# Table of defect formation energy and maximum shift of a host atom, gallium interstitials

For 11 gallium interstitials I calculated defect formation energy and maximum shift of a host atom with PET-OMAD-S. The runs were done in UPET, and the results are in the table.

```
crystal     crystal structure                             defect  defect formation energy (eV)  max. shift of a host atom (Å)
AlGa2InSe6                 R3  Ga interstitial, cell of 31 atoms                        -0.422                          1.870
Nb4GaSe8                F-43m  Ga interstitial, cell of 27 atoms                         1.220                          0.166
Ga2Cu                  P4/mmm  Ga interstitial, cell of 25 atoms                         1.690                          0.195
SrAl2Ga2                 Imm2  Ga interstitial, cell of 26 atoms                         1.814                          1.119
GaInAsP                   R3m  Ga interstitial, cell of 29 atoms                         2.011                          1.331
GaCuSe2                 I-42d  Ga interstitial, cell of 33 atoms                         2.232                          1.788
Al11Ga                   Amm2  Ga interstitial, cell of 37 atoms                         2.276                          0.661
Al2Ga4P5N                  C2  Ga interstitial, cell of 37 atoms                         2.382                          0.223
AlGa2P3                  Imm2  Ga interstitial, cell of 31 atoms                         2.648                          0.214
Al2Ga3P5                  R3m  Ga interstitial, cell of 31 atoms                         2.657                          0.226
Hf2Ga                  I4/mcm  Ga interstitial, cell of 25 atoms                         3.615                          0.676
```

I see no consistent connection between maximum shift of a host atom and defect formation energy in these data. The largest maximum shift of a host atom in the table belongs to the Ga interstitial in AlGa2InSe6 (1.870 Å), the smallest to the Ga interstitial in Nb4GaSe8 (0.166 Å).

The defects are neutral, and their energies are for atoms exchanged with the pure elements.